# Calculated surface energy and mean nearest-neighbour distance of films with (110) faces

Using PBEsol in Quantum ESPRESSO, surface energy and mean nearest-neighbour distance were calculated for 11 films with (110) faces, and the table gives the results.

| crystal | crystal structure | film | surface energy (J/m²) | mean nearest-neighbour distance (Å) |
|---|---|---|---|---|
| CsBr(110) | CsCl type | 6.0 Å | 0.15 | 3.583 |
| LiAsSe2(110) | C2/m | 16.3 Å | 0.18 | 2.468 |
| BaTe(110) | rock salt | 4.9 Å | 0.47 | 3.281 |
| YScN2(110) | P4/mmm | 7.0 Å | 1.09 | 2.251 |
| CuAg(110) | P4/nmm | 5.9 Å | 1.34 | 2.516 |
| VCrO4(110) | Cmcm | 9.2 Å | 1.43 | 1.728 |
| Ta2NbC3(110) | I4/mmm | 8.9 Å | 1.81 | 2.123 |
| FeB(110) | I4_1/amd | 6.2 Å | 2.53 | 1.900 |
| VNi2(110) | Immm | 10.2 Å | 2.59 | 2.429 |
| SrB6(110) | Pm-3m | 5.9 Å | 2.97 | 1.852 |
| BN(110) | zinc blende | 7.6 Å | 3.19 | 1.510 |

In most cases, the surface energy is lower where the mean nearest-neighbour distance is larger. VNi2(110) runs against this: its mean nearest-neighbour distance is larger than that of VCrO4(110) (2.429 Å against 1.728 Å), yet its surface energy, 2.59 J/m², is higher than the 1.43 J/m² of VCrO4(110). For LiAsSe2(110) and VNi2(110), similar values of mean nearest-neighbour distance, 2.468 Å and 2.429 Å, come with distinct values of surface energy, 0.18 J/m² and 2.59 J/m². At the top of the range, CsBr(110) reaches a mean nearest-neighbour distance of 3.583 Å. At the bottom stands BN(110) with 1.510 Å.